Below are 12 point defects in crystals that contain gallium with their change in volume per atom, substitution energy and distance to the site's neighbours, each calculated with PBE+D3(BJ) using the unnamed plane-wave code.

```
crystal	crystal structure	defect	change in volume (%)	substitution energy (eV)	mean distance to neighbours (Å)
GaIn3Se3S	P3m1	Sb-doped, −3% biaxial strain in the (0001) plane, cell of 32 atoms	0.29	2.5	2.79
Ga3InSe3S	P3m1	As-doped, cell of 32 atoms	-0.73	1.5	2.42
GaSe	R3m	P-doped, +2% biaxial strain in the (0001) plane, cell of 28 atoms	-2.03	1.3	2.35
Ga3InSeS3	P3m1	I-doped, cell of 32 atoms	1.88	1.3	2.81
Ga3InS4	P3m1	Cd-doped, cell of 32 atoms	-1.21	1.1	2.52
GaInTeSe	Cm	Sb-doped, cell of 32 atoms	-1.00	1.1	2.73
GaIn3Te2Se2	P3m1	Pb-doped, cell of 32 atoms	0.98	1.0	2.96
GaS	R-3m	Zn-doped, +2.4% biaxial strain in the (0001) plane, cell of 28 atoms	-1.57	0.7	2.38
Ga2In2TeSe3	Cm	Br-doped, +1% biaxial strain in the (100) plane, cell of 32 atoms	0.44	0.6	2.79
Ga4Te3Se	P3m1	S-doped, cell of 32 atoms	-0.68	-0.1	2.44
GaIn3TeSe3	P3m1	Br-doped, cell of 32 atoms	-0.62	-0.3	2.82
Ga3InSe2S2	P3m1	Al-doped, cell of 32 atoms	-1.24	-0.9	2.35
```

Where the distance to the site's neighbours is larger, the change in volume per atom is mostly larger as well. One exception: Cd-doped Ga3InS4 has a larger distance to the site's neighbours than As-doped Ga3InSe3S (2.52 Å against 2.42 Å), while its change in volume per atom is smaller (-1.21 % against -0.73 %). The 9 crystals that contain indium have a mean distance to the site's neighbours of 2.69 Å, the others one of 2.39 Å. The change in volume per atom of Sb-doped GaIn3Se3S is 0.29 %, that of I-doped Ga3InSeS3 1.88 %, although their distance to the site's neighbours is nearly the same (2.79 Å against 2.81 Å).